### Computed mean nearest-neighbour distance, maximum zone-centre phonon frequency without LO shift and density of states near the Fermi level for crystals with the antifluorite structure

We calculated the mean nearest-neighbour distance, maximum zone-centre phonon frequency without LO shift and density of states near the Fermi level of 6 crystals with the antifluorite structure with PBE, using VASP 6.6.1, and collected the results in this table.

| crystal | mean nearest-neighbour distance (Å) | max. phonon at Γ, no LO shift (cm⁻¹) | DOS within 0.2 eV of the Fermi level (states/eV per atom) |
|---|---|---|---|
| Co2P | 2.2317 | 399.44 | 0.54 |
| Ru2P | 2.4005 | 349.32 | 1.28 |
| Ir2P | 2.4205 | 315.61 | 0.31 |
| Rh2P | 2.4009 | 315.07 | 0.32 |
| Ti2Co | 2.5078 | 264.72 | 1.02 |
| Ga2Au | 2.6865 | 135.56 | 0.33 |

Among these, Ga2Au has the largest mean nearest-neighbour distance (2.6865 Å) and Co2P has the smallest mean nearest-neighbour distance (2.2317 Å). In most cases, the crystals with a higher maximum zone-centre phonon frequency without LO shift show a smaller mean nearest-neighbour distance. Ir2P doesn't follow this tendency: its maximum zone-centre phonon frequency without LO shift is higher than that of Rh2P (315.61 cm⁻¹ against 315.07 cm⁻¹), yet its mean nearest-neighbour distance is larger (2.4205 Å against 2.4009 Å). Here the mean nearest-neighbour distance rises steadily as one element moves down its group: Co2P 2.2317 Å, Rh2P 2.4009 Å, Ir2P 2.4205 Å.